Calculations with PBEsol in VASP were carried out for 12 crystals of space group P4/mmm that contain iodine, and the resulting elastic constant C12, Debye temperature, mean nearest-neighbour distance and elastic constant C13 are tabulated below.

| crystal | C12 (GPa) | elastic Debye temperature (K) | mean nearest-neighbour distance (Å) | C13 (GPa) |
|---|---|---|---|---|
| RbKIBr | 13.9 | 134 | 3.4592 | 4 |
| K2IBr | 13.9 | 148 | 3.4060 | 4 |
| K2PtI4 | 3.5 | 104 | 2.8956 | 5 |
| CsSnI2Br | 4.4 | 132 | 3.2320 | 6 |
| BaLi4Se2I2 | 22.1 | 175 | 2.7295 | 13 |
| Na4SrSe2I2 | 17.9 | 134 | 2.9191 | 14 |
| InTlI2 | 15.5 | 120 | 3.5625 | 16 |
| SrLi4Se2I2 | 20.0 | 192 | 2.6794 | 16 |
| Li4PbSe2I2 | 22.2 | 176 | 2.6600 | 17 |
| CaLi4Se2I2 | 19.4 | 205 | 2.6371 | 18 |
| LaSc2S4I | 56.3 | 223 | 2.5840 | 34 |
| LuBi2IO4 | 87.7 | 276 | 2.4145 | 37 |

At one end of the range lies InTlI2, whose mean nearest-neighbour distance of 3.5625 Å is the largest in the table. At the other end lies LuBi2IO4, with 2.4145 Å. On the whole, a higher Debye temperature is accompanied by a smaller mean nearest-neighbour distance, though some exceptions occur. If RbKIBr is compared with K2PtI4, the tendency is seen to be reversed. The Debye temperature of RbKIBr (134 K) is higher than that of K2PtI4 (104 K), whereas its mean nearest-neighbour distance (3.4592 Å) is larger than that of K2PtI4 (2.8956 Å). The series CaLi4Se2I2 2.6371 Å, SrLi4Se2I2 2.6794 Å, BaLi4Se2I2 2.7295 Å may be considered. A single element is replaced by the next one down its group each time, and the mean nearest-neighbour distance is found to increase at every step.